### How single layers that contain selenium compare in band gap, in-plane Young's modulus and mean nearest-neighbour distance

For 9 single layers that contain selenium, we calculated the band gap, in-plane Young's modulus and mean nearest-neighbour distance with PBEsol, using GPAW 26.7.0, and gathered the results in the table.

```
crystal    band gap (eV)  in-plane Young's modulus (N/m)  mean nearest-neighbour distance (Å)
Ga6Te5Se             1.6                              60                                2.535
PbPSe3               1.4                              16                                2.378
ScSnSbSe4            0.8                              87                                2.774
NbTeSe               0.0                              71                                2.647
ReTeSe               0.0                             119                                2.559
NbSe2                0.0                              83                                2.586
VAsSe4               0.0                              61                                2.466
NbAsSe4              0.0                              50                                2.526
TaAsSe4              0.0                              50                                2.535
```

No crystal in the table exceeds the in-plane Young's modulus of ReTeSe, at 119 N/m, and none falls below that of PbPSe3, at 16 N/m. A larger mean nearest-neighbour distance mostly comes with a higher in-plane Young's modulus.

Compare TaAsSe4 with VAsSe4. TaAsSe4 has a larger mean nearest-neighbour distance, 2.535 Å against 2.466 Å, and still its in-plane Young's modulus, at 50 N/m, is lower than that of VAsSe4, at 61 N/m. The 3 crystals that contain tellurium have a mean in-plane Young's modulus of 83 N/m, compared with 58 N/m for the rest.